**Results: maximum gap near the Fermi level and change in volume per atom of point defects in crystals that contain phosphorus**

For 15 point defects in crystals that contain phosphorus, the maximum gap near the Fermi level and change in volume per atom were computed with r2SCAN using the unnamed plane-wave code, and the results are collected in the following table.

```
crystal     crystal structure                      defect  max. gap near the Fermi level (eV)  change in volume (%)
ZnSnP2                  I-42d  Ge-doped, cell of 40 atoms                                1.30                 -1.23
RuP2                     Pnnm                    12.5% Co                                0.28                 -1.12
CdGeP2                  I-42d  Ti-doped, cell of 32 atoms                                0.66                 -0.46
AlIn3P4                 P-43m  Si-doped, cell of 32 atoms                                1.52                 -0.08
CuAg2PSe4                 I-4  Si-doped, cell of 40 atoms                                0.68                 -0.01
AlInP2                    R3m  Sn-doped, cell of 52 atoms                                1.61                  0.17
Al2Ga2AsP3                 Cm  Ge-doped, cell of 32 atoms                                1.32                  0.20
RuP4                      P-1  Tc-doped, cell of 30 atoms                                1.27                  0.39
Ba3BPO3              P6_3/mmc  Ge-doped, cell of 48 atoms                                1.35                  0.47
Cd2Si2As3P                 C2   S-doped, cell of 32 atoms                                1.05                  0.78
Ga5As4P                    Cm  Se-doped, cell of 50 atoms                                1.10                  1.12
Al2GaAs2P                  Cm  Te-doped, cell of 36 atoms                                1.75                  1.81
GaP               zinc blende                      25% Ge                                0.75                  2.02
BaCd2P2                 P-3m1  Sn-doped, cell of 30 atoms                                0.62                  2.22
CdP2                   Pna2_1  Te-doped, cell of 24 atoms                                1.01                  3.46
```

Within this set, the maximum gap near the Fermi level cannot be inferred from the change in volume per atom in any clear way. The smallest change in volume per atom was calculated for Ge-doped ZnSnP2, -1.23 %, whereas Te-doped CdP2 reaches the largest change in volume per atom in the set, 3.46 %.